The table lists the c-axis product of resistivity and mean free path, c-axis phonon-limited resistivity at 300 K and volume per atom of 11 crystals of three elements, calculated with r2SCAN in the unnamed plane-wave code.

| crystal | structure | c-axis product of resistivity and mean free path (×10⁻¹⁶ Ω m²) | c-axis phonon-limited resistivity at 300 K (μΩ cm) | volume per atom (Å³) |
|---|---|---|---|---|
| BaCuSn3 | I4mm | 81.1 | 78.1 | 26.927 |
| Ti2GaN | R3m | 19.3 | 44.3 | 12.909 |
| ZrCu2Si2 | I4/mmm | 27.7 | 29.4 | 14.246 |
| NiAuSn2 | P-3m1 | 14.2 | 20.1 | 19.536 |
| Mo2SiC | P-6m2 | 10.6 | 15.9 | 12.478 |
| Ta2Al3Pt | R-3m | 15.1 | 15.7 | 15.441 |
| NbAl3Ni2 | P4/mmm | 12.1 | 13.0 | 13.331 |
| TiAl2Ni | P4/mmm | 13.9 | 13.0 | 13.833 |
| Ti2CN | P-6m2 | 7.5 | 9.8 | 11.531 |
| Al3CoNi2 | P-3m1 | 7.9 | 9.5 | 11.603 |
| TaWMo | I4mm | 11.4 | 4.7 | 16.393 |

- Crystals with a higher c-axis phonon-limited resistivity at 300 K mostly also have a larger c-axis product of resistivity and mean free path.
- Mo2SiC has a higher c-axis phonon-limited resistivity at 300 K than TiAl2Ni (15.9 μΩ cm against 13.0 μΩ cm), but its c-axis product of resistivity and mean free path is smaller (10.6 ×10⁻¹⁶ Ω m² against 13.9 ×10⁻¹⁶ Ω m²).
- BaCuSn3 has the largest c-axis product of resistivity and mean free path (81.1 ×10⁻¹⁶ Ω m²) and Ti2CN the smallest (7.5 ×10⁻¹⁶ Ω m²).